Computed lattice parameter a and effective electron mass of crystals of space group P3m1

I ran PBE+D3(BJ) calculations in GPAW 26.7.0 for 11 crystals of space group P3m1, and the table gives their lattice parameter a and effective electron mass.

| crystal | a (Å) | electron mass (mₑ) |
|---|---|---|
| ZrPCl | 3.656 | 1.14 |
| HfSnSe2S2 | 3.703 | 0.49 |
| ZrSnSe4 | 3.781 | 0.43 |
| GeSnS4 | 3.540 | 0.36 |
| Al3AsP2 | 3.909 | 0.32 |
| Al3As2P | 3.959 | 0.32 |
| Ga4TeSe2S | 3.819 | 0.12 |
| Cd4SeS3 | 4.178 | 0.11 |
| In2SeS | 3.945 | 0.11 |
| GaIn3Te2S2 | 4.032 | 0.09 |
| ZnCdHgS3 | 4.027 | 0.08 |

The lattice parameter a is largest for Cd4SeS3 (4.178 Å) and smallest for GeSnS4 (3.540 Å). The lattice parameter a and the effective electron mass tend to move in opposite directions in this set. HfSnSe2S2 does not follow this: its lattice parameter a is larger than that of GeSnS4 (3.703 Å against 3.540 Å), yet its effective electron mass is larger (0.49 mₑ against 0.36 mₑ). Averaged over the 3 crystals that contain tin, the lattice parameter a is 3.675 Å. For the rest it is 3.941 Å.